Summary of distance to the site's neighbours and change in volume per atom for point defects in crystals that contain magnesium

All values in the table are calculated. They cover the distance to the site's neighbours and change in volume per atom of 18 point defects in crystals that contain magnesium and come from MACE-MPA-0 runs in MACE 0.3.16.

| crystal | crystal structure | defect | mean distance to neighbours (Å) | change in volume (%) |
|---|---|---|---|---|
| MgZn2Se3 | P3m1 | B-doped, cell of 24 atoms | 2.165 | −3.6 |
| CaMg2Bi2 | P-3m1 | Sb-doped, cell of 30 atoms | 3.072 | −0.5 |
| Y2MgGe2 | P4/mbm | 12.5% Si | 2.484 | −0.4 |
| Mg2CdAs2 | P-4m2 | 8.33% Ag | 3.107 | 0.0 |
| MgCd2Se3 | P3m1 | As-doped, cell of 36 atoms | 2.601 | 0.2 |
| Mg4HgS5 | R3m | P-doped, cell of 30 atoms | 2.453 | 0.3 |
| MgCd | P3m1 | 8.33% In, +1.5% biaxial strain in the (0001) plane | 3.203 | 0.4 |
| MgScGaSnN4 | Pm | C-doped, +3.6% biaxial strain in the (100) plane, cell of 32 atoms | 2.071 | 0.5 |
| MgSiN2 | P3m1 | C-doped, cell of 36 atoms | 1.912 | 0.6 |
| La2MgGeO6 | R-3 | Ga-doped, cell of 70 atoms | 1.994 | 0.6 |
| CaMgNi4 | F-43m | Cd-doped, cell of 24 atoms | 2.952 | 0.7 |
| CaMg2S3O12 | P6_3/m | Li-doped, cell of 36 atoms | 2.188 | 1.0 |
| Mg3ZnO4 | Pm-3m | Ag-doped, cell of 32 atoms | 2.286 | 1.9 |
| CaMgC2N4 | C2/m | Sr-doped, cell of 32 atoms | 2.558 | 2.1 |
| MgTa2O6 | P4_2/mnm | S-doped, cell of 36 atoms | 2.325 | 2.6 |
| MgZnO2 | P3m1 | 5.56% Cl | 2.449 | 3.2 |
| Mg2Zn3O5 | R3m | S-doped, cell of 30 atoms | 2.308 | 3.4 |
| Mg3Zn2O5 | Immm | 20% As | 2.691 | 27.8 |

The largest distance to the site's neighbours belongs to MgCd with 8.33% In (3.203 Å), the smallest distance to the site's neighbours to C-doped MgSiN2 (1.912 Å). The values give no clear sign that distance to the site's neighbours and change in volume per atom are connected in this set. Averaged over the 3 crystals that contain cadmium, the distance to the site's neighbours is 2.970 Å. For the others it is 2.394 Å.